**Band gaps of crystals of three elements**

For 11 crystals of three elements, the band gaps were calculated with mTASK, using VASP. The results are given in the following table. The atomic positions and cell shapes were taken from an earlier relaxation with r2SCAN+D3(BJ). The column for the mean atomic mass was determined by the formula of each compound, not by the calculations.

| crystal | structure | mean atomic mass (u) | band gap (eV) |
|---|---|---|---|
| Hg2SeS | P2_1/m | 128.05 | 2.0 |
| InSbS | C2/m | 89.55 | 2.0 |
| BiSbS4 | Cm | 76.50 | 2.0 |
| BiSbS4 | P-1 | 76.50 | 1.8 |
| MoSeS | P-3m1 | 68.99 | 0.7 |
| MoSeS | P-6m2 | 68.99 | 0.7 |
| Nb2WS6 | P-6m2 | 62.45 | 0.0 |
| SiGeS4 | I4_1/a | 38.16 | 2.3 |
| SiGeO4 | I4_1/a | 27.45 | 5.7 |
| MgMn2O8 | P-3m1 | 23.83 | 2.3 |
| H2C7S6 | P-1 | 18.56 | 1.9 |

Within this set of crystals, the mean atomic mass and the band gap showed no clear connection. The largest band gap in the table was found for SiGeO4 (5.7 eV), the smallest for Nb2WS6 (0.0 eV).